**Density of states near the Fermi level and distance to the site's neighbours, computed for point defects in crystals that contain tin**

The table lists density of states near the Fermi level and distance to the site's neighbours for 15 point defects in crystals that contain tin. All values were calculated at the LDA level with SIESTA.

\begin{tabular}{lrrrr}
\hline
crystal & crystal structure & defect & DOS within 0.4 eV of the Fermi level (states/eV per atom) & mean distance to neighbours (Å) \\
\hline
SnC & P3m1 & 16.7\% N & 0.21 & 1.519 \\
SnO & Pmmn & 25\% Ga, −1.6\% biaxial strain in the (100) plane & 0.19 & 2.042 \\
CuSnO2 & – & 11.1\% Sb, sheet & 0.22 & 2.125 \\
NbSnS2 & P6\_3/mmc & 25\% O & 0.29 & 2.176 \\
CdSn5O6 & Pmm2 & N-doped, cell of 24 atoms & 0.12 & 2.198 \\
Ge3Sn & R3m & 8.33\% P & 0.17 & 2.492 \\
Sn4Te3S5 & Cm & 12.5\% Al & 0.30 & 2.538 \\
SiSn & R-3m & 12.5\% Al & 0.21 & 2.547 \\
TiSnSe2S2 & P3m1 & 12.5\% P & 0.30 & 2.568 \\
Si5Ge4Sn & R3m & 8.33\% Sb & 0.17 & 2.598 \\
TiSnSe4 & – & 16.7\% In, sheet & 0.33 & 2.734 \\
CuPd2Sn & Pmmm & 12.5\% Au & 0.45 & 2.823 \\
Mg6SnAs & Amm2 & 4.17\% Ag & 0.35 & 3.050 \\
Ag2AuSn & P3m1 & 25\% Cd & 0.31 & 3.053 \\
YSn3 & Cu3Au type & 12.5\% Hf & 0.49 & 3.201 \\
\hline
\end{tabular}

The largest distance to the site's neighbours in the table is that of YSn3 with 12.5% Hf (3.201 Å), the smallest that of SnC with 16.7% N (1.519 Å). The data show a general tendency for density of states near the Fermi level to increase as distance to the site's neighbours increases. One exception: distance to the site's neighbours is 2.598 Å for Si5Ge4Sn with 8.33% Sb and 2.176 Å for NbSnS2 with 25% O, while density of states near the Fermi level is 0.17 states/eV per atom for Si5Ge4Sn with 8.33% Sb and 0.29 states/eV per atom for NbSnS2 with 25% O, so the density of states near the Fermi level of Si5Ge4Sn with 8.33% Sb is lower despite its larger distance to the site's neighbours. Distance to the site's neighbours is almost equal for NbSnS2 with 25% O (2.176 Å) and N-doped CdSn5O6 (2.198 Å), whereas density of states near the Fermi level is 0.29 states/eV per atom and 0.12 states/eV per atom respectively.